The table below summarises the change in volume per atom, substitution energy and maximum atomic spin moment of 13 carbon-doped crystals that contain nitrogen. All values were obtained from PBE calculations performed in Quantum ESPRESSO 7.5.

```
crystal,crystal structure,defect,change in volume (%),substitution energy (eV),max. spin moment of an atom (μB)
ScAl2N3,P-3m1,"C-doped, cell of 36 atoms",0.747,4.526,0.3
Ca2NCl,P-3m1,"C-doped, cell of 36 atoms",1.243,3.714,0.6
ScAl2InN4,Pm,"C-doped, cell of 32 atoms",0.943,3.708,0.3
Sr2BrN,R-3m,"C-doped, cell of 28 atoms",1.466,3.477,0.6
Si3N4,P6_3/m,"C-doped, cell of 42 atoms",0.946,3.299,0.4
Si5GeN8,Pm,"C-doped, cell of 28 atoms",1.259,3.089,0.4
Hf3Si3N8,R3,"C-doped, cell of 28 atoms",-0.103,3.071,0.3
Si2GeN4,Pm,"C-doped, cell of 28 atoms",1.117,2.898,0.4
Si5Ge7N16,P1,"C-doped, cell of 28 atoms",1.219,2.838,0.4
Ge2SiN4,P2_1/m,"C-doped, cell of 28 atoms",1.145,2.826,0.4
Ge3N4,I-43d,"C-doped, cell of 28 atoms",1.032,2.054,0.4
Zr3Ge3N8,R3,"C-doped, cell of 28 atoms",1.663,1.828,0.5
Hf3Ge3N8,R3,"C-doped, cell of 28 atoms",1.270,1.769,0.5
```

In broad terms, the change in volume per atom tends to be larger where the maximum atomic spin moment is larger. Comparing C-doped Ca2NCl with C-doped Zr3Ge3N8 illustrates a departure from the trend. With a maximum atomic spin moment of 0.6 μB against 0.5 μB, C-doped Ca2NCl might be expected to follow the pattern, yet its change in volume per atom of 1.243 % is smaller than the 1.663 % found for C-doped Zr3Ge3N8. Values of the change in volume per atom range from −0.103 % for C-doped Hf3Si3N8 to 1.663 % for C-doped Zr3Ge3N8. Among the 7 crystals that contain germanium, the mean change in volume per atom is 1.244 %. The remaining crystals have a mean of 0.874 %. The defects are neutral throughout, and the reported energies assume exchange of atoms with the pure elements.